**Fermi velocity, lattice parameter a and formation energy of crystals of space group Pmm2 that contain carbon**

Calculated values (PBE, CP2K) of the Fermi velocity, lattice parameter a and formation energy are listed for 14 crystals of space group Pmm2 that contain carbon.

| crystal | mean Fermi velocity (×10⁵ m/s) | a (Å) | formation energy (eV/atom) |
|---|---|---|---|
| NbCrSiC | 2.29 | 2.74 | -0.005 |
| TaWC2 | 3.64 | 2.86 | -0.260 |
| NbWC2 | 3.60 | 2.86 | -0.192 |
| ZrWC2 | 2.95 | 2.88 | -0.089 |
| TaNbSiC | 2.92 | 2.89 | -0.206 |
| NbSiSnC | 3.38 | 3.00 | 0.548 |
| TaMoSnC | 3.69 | 3.08 | 0.863 |
| TiMoSnC | 2.29 | 3.08 | 0.764 |
| SiSnPbC | 8.63 | 3.13 | 0.401 |
| Si2SnC | 8.58 | 3.26 | 0.511 |
| VGeSnC | 3.66 | 3.35 | 0.578 |
| NbGeSnC | 4.10 | 3.36 | 0.560 |
| TaGeSnC | 4.76 | 3.37 | 0.589 |
| TiGeSnC | 3.69 | 3.50 | 0.399 |

Crystals with a larger lattice parameter a mostly have a higher Fermi velocity as well. An exception: the lattice parameter a of TiMoSnC is larger than that of TaWC2 (3.08 Å against 2.86 Å), but its Fermi velocity is lower (2.29 ×10⁵ m/s against 3.64 ×10⁵ m/s). Mean lattice parameter a: 3.40 Å for the 4 crystals that contain germanium, 2.98 Å for the rest.